The table below lists the band gaps of 11 crystals that contain tin, calculated with HSE06@PBE in GPAW. The calculations were performed on structures that had been relaxed with PBEsol beforehand. The mean atomic mass given in the table is not a calculated quantity. It follows directly from the chemical formula.

| crystal | mean atomic mass (u) | band gap (eV) |
|---|---|---|
| Rb2SnBr6 (Fm-3m) | 85.45 | 2.211 |
| MgZnSn2O6 (R3) | 42.31 | 3.782 |
| SnSiO4 (Ima2) | 35.13 | 4.315 |
| KLaHfSnO6 (P4mm) | 57.12 | 4.648 |
| BaSrHfSnO6 (I-4) | 61.81 | 5.891 |
| SnO2 (Fd-3m) | 50.24 | 3.502 |
| In2SiSnO7 (Cm) | 44.40 | 3.704 |
| SnF2 (rutile) | 52.24 | 3.462 |
| BaCaHfSnO6 (F-43m) | 57.06 | 5.658 |
| Zr2AuIrSn2 (R3m) | 134.84 | 1.465 |
| Si4SnC5 (I-4) | 29.11 | 2.496 |

Within this set, the mean atomic mass offers no reliable guide to the band gap. Among the crystals in the table, BaSrHfSnO6 has the largest band gap, at 5.891 eV, and Zr2AuIrSn2 has the smallest band gap, at 1.465 eV.